**Maximum atomic spin moments of crystals that contain germanium**

Calculated values of the maximum atomic spin moments are reported for 10 crystals that contain germanium. VASP was used throughout, with r2SCAN+rVV10 as the method. All calculations were performed on geometries previously relaxed with PBEsol. Unlike the other columns, the mean atomic mass is determined by the composition alone and was not calculated.

```
crystal               max. spin moment of an atom (μB)  mean atomic mass (u)
GdRu2Ge2 (I4/mmm)                                6.832                   101
Co4NiGe (P-6m2)                                  1.871                    61
Fe6Si3Ge2Sn (P3m1)                               2.066                    57
MnGeO3 (R-3)                                     4.496                    35
FeGe2 (I4/mcm)                                   1.864                    67
MnAgPtGe (F-43m)                                 4.078                   108
Fe3Ge (Cu3Au type)                               2.617                    60
Co2NiPtSi2Ge2 (Pmm2)                             0.704                    72
Co3SiGe (P-6m2)                                  1.162                    56
Co3Ge2 (P-6m2)                                   1.216                    64
```

The maximum atomic spin moment does not vary in any systematic way with the mean atomic mass for these crystals. For the 4 crystals that contain cobalt, the maximum atomic spin moment averages 1.238 μB, against 3.659 μB for all other entries. The maximum atomic spin moment ranges from 0.704 μB for Co2NiPtSi2Ge2 to 6.832 μB for GdRu2Ge2.